We used GPAW with PBEsol+D3(BJ) to calculate the gap between filled and empty levels and maximum atomic spin moment of 8 point defects in crystals that contain silicon. The table shows the values. The crystal structures had been relaxed beforehand with PBEsol.

```json
[
  {"crystal": "Mg2SiO4", "crystal structure": "P-3m1", "defect": "12.5% N", "gap between filled and empty levels (eV)": 0.369, "max. spin moment of an atom (μB)": 0.266},
  {"crystal": "Si2GeO6", "crystal structure": "C2", "defect": "Sb-doped, cell of 36 atoms", "gap between filled and empty levels (eV)": 0.631, "max. spin moment of an atom (μB)": 0.199},
  {"crystal": "Si3N4", "crystal structure": "P31c", "defect": "Si vacancy (site 2 of 2), cell of 27 atoms", "gap between filled and empty levels (eV)": 0.000, "max. spin moment of an atom (μB)": 0.322},
  {"crystal": "Si2GeN4", "crystal structure": "Pm", "defect": "Sb-doped, cell of 28 atoms", "gap between filled and empty levels (eV)": 0.000, "max. spin moment of an atom (μB)": 0.158},
  {"crystal": "SiGe3O8", "crystal structure": "C2", "defect": "B-doped, cell of 48 atoms", "gap between filled and empty levels (eV)": 0.341, "max. spin moment of an atom (μB)": 0.181},
  {"crystal": "SrSi6N8", "crystal structure": "Imm2", "defect": "12.5% C", "gap between filled and empty levels (eV)": 0.334, "max. spin moment of an atom (μB)": 0.210},
  {"crystal": "SiGeN2O", "crystal structure": "P2_1", "defect": "25% F", "gap between filled and empty levels (eV)": 0.466, "max. spin moment of an atom (μB)": 0.217},
  {"crystal": "SiO2", "crystal structure": "P1", "defect": "6.25% N", "gap between filled and empty levels (eV)": 0.639, "max. spin moment of an atom (μB)": 0.276}
]
```

The maximum atomic spin moment and the gap between filled and empty levels show no clear relation in this table. The maximum atomic spin moment ranges from 0.158 μB for Sb-doped Si2GeN4 to 0.322 μB for the Si vacancy in Si3N4.